We run HSEsol calculations in VASP on 13 crystals of space group Imm2 and collect their band gaps in the table below. Before these calculations, we relax the crystal structures with a different method, PBEsol. The mean atomic mass in the table doesn't come from the calculations. We get it straight from the formula.

```
crystal       band gap (eV)  mean atomic mass (u)
Pb5Te2Se2S            0.598                 148.1
TiWAs2                0.000                  95.4
AlIn2SbAs2            0.714                  88.0
Ga3Sb2As              0.749                  87.9
SiSn                  0.264                  73.4
GaIn2AsP2             1.312                  72.7
Cs2TiBr2Cl4           2.754                  68.4
Al3Sb2As              1.673                  66.6
Al3SbAs2              1.642                  58.8
Al3Ga2As3P2           2.010                  50.7
Al6InAs2P5            1.819                  41.5
Mg2Cd2SiSnO8          2.931                  39.2
MgSc2ZnAl2O8          5.485                  25.8
```

The table shows a clear tendency. Crystals whose band gap is larger mostly have a mean atomic mass that is lower. Take AlIn2SbAs2 and SiSn. The band gap of AlIn2SbAs2 is larger, 0.714 eV against 0.264 eV, but its mean atomic mass, 88.0 u, is higher than that of SiSn, 73.4 u. MgSc2ZnAl2O8 has the largest band gap in the table, 5.485 eV, and TiWAs2 has the smallest, 0.000 eV.